### The density and volume per atom of crystals that contain hafnium

Calculations with PBE+D4 in the unnamed code supplied the density and volume per atom for the 7 crystals that contain hafnium listed here. No calculation was needed for the mean atomic mass, which is fixed by the composition of each crystal.

<table>
<tr><th>crystal</th><th>structure</th><th>density (g/cm³)</th><th>mean atomic mass (u)</th><th>volume per atom (Å³)</th></tr>
<tr><td>HfGe2</td><td>Cmcm</td><td>10.12</td><td>107.9</td><td>17.70</td></tr>
<tr><td>HfN</td><td>rock salt</td><td>13.83</td><td>96.2</td><td>11.56</td></tr>
<tr><td>HfC</td><td>Imm2</td><td>12.77</td><td>95.3</td><td>12.39</td></tr>
<tr><td>HfC</td><td>rock salt</td><td>12.77</td><td>95.3</td><td>12.39</td></tr>
<tr><td>Hf2Pd2Se2Br2O3</td><td>P1</td><td>7.12</td><td>85.1</td><td>19.85</td></tr>
<tr><td>HfO2</td><td>fluorite</td><td>10.70</td><td>70.2</td><td>10.89</td></tr>
<tr><td>HfIn4SiO6</td><td>C2</td><td>6.92</td><td>63.5</td><td>15.23</td></tr>
</table>

Broadly speaking, density and volume per atom move in opposite directions in this table. The trend fails for HfC (Imm2) against HfO2: HfC (Imm2) leads in density (12.77 g/cm³ against 10.70 g/cm³), but its volume per atom is larger (12.39 Å³ against 10.89 Å³). With a mean atomic mass of 95.3 u, against 70.2 u for HfO2, the atoms of HfC (Imm2) are heavy enough to make it the denser of the two, even though its volume per atom is larger.